This table covers 15 films that contain arsenic. The columns give electron affinity and minimum direct gap, calculated with PBEsol using GPAW.

```
crystal            crystal structure    film  electron affinity (eV)  minimum direct gap (eV)
Al5AsP4(100)                     I-4   4.4 Å                   5.025                     0.43
Ga3Sb2As(100)                  I-4m2   8.4 Å                   4.142                     0.45
AlGaInAs3(010)                  Imm2   6.2 Å                   4.860                     0.76
GaAs(110)                zinc blende  16.0 Å                   4.094                     0.86
MgGeAs2(110)                   I-42d   8.4 Å                   4.376                     0.86
Ga6SbAs5(10-10)                 P31m   6.1 Å                   4.553                     1.09
AlInSbAs(11-20)                 P3m1   8.6 Å                   3.917                     1.17
Ga5Sb4As(010)                     Cm   4.3 Å                   3.897                     1.32
Ca2Si2As3Br3(010)                 Cm   6.2 Å                   3.966                     1.41
Al2GaAs3(010)                   Imm2  12.1 Å                   4.243                     1.53
AlAs(11-20)                 wurtzite   8.1 Å                   3.924                     1.62
In3SbAsP(11-20)                 P3m1   4.3 Å                   3.666                     1.65
AlGa2As2P(100)                 I-4m2   4.0 Å                   3.640                     1.72
Al3In2As5(100)                  Imm2   4.1 Å                   3.711                     1.74
Al2SbAs(11-20)                   R3m   4.2 Å                   3.785                     1.77
```

Sorting by the electron affinity roughly sorts the crystals by the minimum direct gap in reverse. Ga6SbAs5(10-10) and Ga3Sb2As(100) go against the tendency. The electron affinity is larger for Ga6SbAs5(10-10), at 4.553 eV against 4.142 eV. Its minimum direct gap is still larger, at 1.09 eV against 0.45 eV. The electron affinity ranges from 3.640 eV for AlGa2As2P(100) to 5.025 eV for Al5AsP4(100).